Calculated distance to the site's neighbours and change in volume per atom for point defects in crystals that contain arsenic

Below are the calculated distance to the site's neighbours and change in volume per atom of 8 point defects in crystals that contain arsenic. The calculations used GFN1-xTB as implemented in tblite.

```
crystal	crystal structure	defect	mean distance to neighbours (Å)	change in volume (%)
GaAlAs2	R3m	Mg-doped, cell of 32 atoms	2.501	0.513
Al2GaAs3	Imm2	Te-doped, cell of 30 atoms	2.707	2.457
Al2AsP	P3m1	Te-doped, cell of 36 atoms	2.641	3.042
Al2Ga3As4P	R3m	6.25% S	2.474	0.905
GaIn5As3P3	P3m1	Sn-doped, cell of 48 atoms	2.541	-0.322
InAs	zinc blende	C-doped, cell of 32 atoms	2.253	-3.905
Al2Ga2As3P	P-4m2	Si-doped, +0.5% biaxial strain in the (001) plane, cell of 32 atoms	2.345	-0.201
In2AsP	P-4m2	12.5% Sn	2.766	1.727
```

Of all the entries, In2AsP with 12.5% Sn reaches the largest distance to the site's neighbours and C-doped InAs the smallest, with 2.766 Å and 2.253 Å respectively. On the whole, change in volume per atom and distance to the site's neighbours rise together in this table: where the change in volume per atom is larger, the distance to the site's neighbours is mostly larger too. A departure from this pattern is seen for Te-doped Al2AsP and In2AsP with 12.5% Sn. Their changes in volume per atom are 3.042 % and 1.727 %, so Te-doped Al2AsP has the larger change in volume per atom, but the distances to the site's neighbours are 2.641 Å and 2.766 Å, so the distance to the site's neighbours of Te-doped Al2AsP is smaller.